Using VASP and PBEsol, we obtained the shear modulus and elastic constant C44 of 8 crystals that contain oxygen, listed in the table that follows. Unlike the calculated values, the mean atomic mass comes from the formula rather than from the calculations.

```
crystal	structure	shear modulus (GPa)	mean atomic mass (u)	C44 (GPa)
TaNbTl2O6	P4/mmm	104.85	78	87
ZrHfN2O	I4mm	41.08	63	19
BaSrHfGeO6	F-43m	108.07	57	112
CdTiO3	R3c	64.76	42	55
BaZrAl2O6	P4/mmm	131.97	38	146
Ca6SiGeO2	P4/mmm	54.18	37	53
TiRuO4	I4_1md	97.78	35	114
TeSO6	R-3	139.28	32	211
```

Looking at the shear modulus, the largest value belongs to TeSO6 (139.28 GPa) and the smallest to ZrHfN2O (41.08 GPa). Broadly, where the shear modulus is higher, the elastic constant C44 is higher too. TaNbTl2O6 and TiRuO4 run against this pattern. TaNbTl2O6 has the higher shear modulus (104.85 GPa vs. 97.78 GPa), and still its elastic constant C44, 87 GPa, is lower than the 114 GPa found for TiRuO4.